### Crystals of space group I4/m: formation energy and net spin moment per atom

This table covers 14 crystals of space group I4/m. It shows formation energy and net spin moment per atom. Each value is a PBEsol result from VASP.

| crystal | formation energy (eV/atom) | net moment per atom (μB) |
|---|---|---|
| Sr2NiTeO6 | −1.945 | 0.20 |
| Sr2FeTeO6 | −2.031 | 0.41 |
| FeNi2Pt12 | −0.067 | 0.43 |
| VAu4 | −0.015 | 0.36 |
| CoCu4 | 0.132 | 0.00 |
| TaFePb2O6 | −1.818 | 0.50 |
| Ca2ZrRuO6 | −2.625 | 0.20 |
| Ca2MnPbO6 | −2.044 | 0.30 |
| MnCrFe8Si2B4 | −0.409 | 0.85 |
| NbRuPb2O6 | −1.684 | 0.10 |
| Ag4Mo | 0.494 | 0.45 |
| CoAu4 | 0.152 | 0.00 |
| Sr2CuTeO6 | −1.914 | 0.10 |
| Lu2TiAlO6 | −3.188 | 0.09 |

No clear link between net spin moment per atom and formation energy appears here. A mean net spin moment per atom of 0.55 μB holds for the 4 crystals that contain iron. The remaining crystals average 0.18 μB.